### Density of states near the Fermi level, mean nearest-neighbour distance and formation energy across crystals of space group P6_3/mmc

Calculations with LDA in CP2K supplied the density of states near the Fermi level, mean nearest-neighbour distance and formation energy shown for the 9 crystals of space group P6_3/mmc in this table. The mean atomic mass needs no calculation of this kind, since it is fixed by the formula of each crystal.

```
crystal	mean atomic mass (u)	DOS within 0.2 eV of the Fermi level (states/eV per atom)	mean nearest-neighbour distance (Å)	formation energy (eV/atom)
MoN	55.0	0.4	2.140	-0.8471
Zr2AlC	55.4	0.3	2.449	-0.7205
V2SnC	58.2	0.7	2.218	-0.4097
Ni2Ge	63.3	0.6	2.338	-0.2891
MoP	63.5	0.4	2.426	-0.7192
Zr2SnC	78.3	0.4	2.471	-0.8882
Ni2Sn	78.7	0.6	2.470	-0.0888
MoAs	85.4	0.5	2.518	-0.2699
Zr2TlC	99.7	0.3	2.486	-0.7596
```

Crystals with a higher density of states near the Fermi level tend to have a higher formation energy as well, though the trend is not strict. Compare Zr2SnC with Zr2AlC. The former has the higher density of states near the Fermi level, 0.4 states/eV per atom against 0.3 states/eV per atom, but its formation energy is lower, −0.8882 eV/atom against −0.7205 eV/atom. Going down the group, the formation energy rises without interruption, as the series MoN −0.8471 eV/atom, MoP −0.7192 eV/atom, MoAs −0.2699 eV/atom shows.